# Calculated mean nearest-neighbour distance and band gap of crystals of three elements

This table gives the mean nearest-neighbour distance and band gap for 9 crystals of three elements. The values come from calculations with PBE, done in ABINIT.

```
crystal     structure  mean nearest-neighbour distance (Å)  band gap (eV)
PbSnS2           R-3m                                 2.95          0.000
BaLiAs          P-6m2                                 2.91          0.632
CaMgS2           R-3m                                 2.70          2.774
NiPtRu2         P-6m2                                 2.60          0.000
RuWSi    half-Heusler                                 2.52          0.000
ZrPtS4           Imma                                 2.46          0.515
Al2AsP          P-4m2                                 2.42          1.278
Si6SnC          P-42m                                 2.18          0.000
TaSiC2           P3m1                                 1.97          0.000
```

The mean nearest-neighbour distance of PbSnS2 is 2.95 Å, the largest in the table. The mean nearest-neighbour distance of TaSiC2 is 1.97 Å, the smallest. The mean nearest-neighbour distance does not follow the band gap in any clear way in this table.